## Computed volume per atom and density for a set of crystals that contain germanium

The following table summarises calculated volume per atom and density for 9 crystals that contain germanium, obtained with PBE in VASP 6.6.1. Of the quantities in the table, the mean atomic mass is the one that follows from the formula rather than from a calculation.

```
crystal,structure,mean atomic mass (u),volume per atom (Å³),density (g/cm³)
Si2GeN4,I-42d,26.40,10.34,4.24
Ti2V2SiGe,P4mm,49.72,14.86,5.56
RbGeI3,cubic perovskite,107.76,42.85,4.18
Si3Ge3Pb2C2,Imm2,74.06,20.41,6.02
Hf2TiGeO8,P2,50.46,12.73,6.58
MgGeO2,Amm2,32.23,13.00,4.12
GePb2S3,P-3m1,97.20,24.56,6.57
NiIr3Si2Ge2,Fmm2,104.60,14.12,12.30
Ge2SnTe3,I4/mmm,107.80,29.23,6.12
```

The two ends of the range in volume per atom are marked by RbGeI3, with 42.85 Å³, and by Si2GeN4, with 10.34 Å³. The mean atomic mass and the volume per atom broadly rise together. Where the mean atomic mass is higher, the volume per atom is usually larger too. Comparing NiIr3Si2Ge2 with Si3Ge3Pb2C2 shows a departure from the tendency: NiIr3Si2Ge2 has the higher mean atomic mass (104.60 u versus 74.06 u) but the smaller volume per atom (14.12 Å³ versus 20.41 Å³). RbGeI3 and Ge2SnTe3 have almost the same mean atomic mass, 107.76 u and 107.80 u, yet their values of the volume per atom differ clearly, at 42.85 Å³ and 29.23 Å³.